Electron affinity and band gap of single layers

Calculations with MS2 in VASP give the electron affinity and band gap of the 7 single layers shown in the table. The crystal structures were relaxed beforehand with r2SCAN.

```
crystal     electron affinity (eV)  band gap (eV)
InTe                          3.85          1.746
GaInTe2                       3.83          1.706
ZrPt2Se2S4                    4.67          1.438
Pt3Se2S4                      4.37          1.951
Zr3Se2S4                      5.18          1.259
GaTe                          3.77          1.724
Zr2PtSe2S4                    4.90          1.386
```

A larger electron affinity mostly goes with a smaller band gap in this table. Compare Pt3Se2S4 and GaInTe2: the electron affinity is 4.37 eV for Pt3Se2S4 and 3.83 eV for GaInTe2, so Pt3Se2S4 has the larger electron affinity. Its band gap, however, is larger: 1.951 eV against 1.706 eV. Of the crystals in the table, 4 contain sulfur. Their mean electron affinity is 4.78 eV, against 3.82 eV for the others.